We report the degree of spin polarisation near the Fermi level, maximum atomic spin moment and density of states near the Fermi level of 8 crystals that contain tantalum. Every value results from a calculation with PBEsol in GPAW.

| crystal | degree of spin polarisation (%) | max. spin moment of an atom (μB) | DOS within 0.2 eV of the Fermi level (states/eV per atom) |
|---|---|---|---|
| TaRuSn2O6 (Fm-3m) | 49 | 0.65 | 0.350 |
| TaVP2 (P4/mmm) | 31 | 0.87 | 0.946 |
| TaMnGe4 (C2/m) | 10 | 1.35 | 0.396 |
| TaFe2 (cubic Laves) | 22 | 1.36 | 1.314 |
| TaCrC2 (R-3m) | 32 | 1.63 | 0.555 |
| Ta2CrC3 (Immm) | 20 | 1.94 | 0.384 |
| TaMnGa2 (Cmmm) | 8 | 2.55 | 0.562 |
| TaMn3Zn4 (Cmmm) | 14 | 2.87 | 0.642 |

We find no clear trend linking the density of states near the Fermi level to the maximum atomic spin moment across these crystals.